Table of band gaps for crystals of space group P2_1/m

For 6 crystals of space group P2_1/m, the table gives the band gaps as calculated with HSE06@PBE. The calculations were run in GPAW 26.7.0. The calculations start from structures that were relaxed earlier with rev-vdW-DF2. The mean atomic mass follows from the formula of each crystal, so it is known before any calculation is run.

```
crystal	mean atomic mass (u)	band gap (eV)
MoO3	35.99	3.35
MgSnO2	43.75	2.67
Cd3SO6	46.53	1.62
SnPb2O3	96.85	1.04
GeSnTe2	111.63	0.40
Ge3SO6	34.59	4.22
```

Sorted by mean atomic mass, the crystals fall in exactly the reverse order of that by band gap, without exception. Looking at the band gap column, Ge3SO6 comes out on top with 4.22 eV and GeSnTe2 at the bottom with 0.40 eV. If only the 3 crystals that contain tin are considered, the mean band gap is 1.37 eV. The remaining crystals give a mean of 3.06 eV.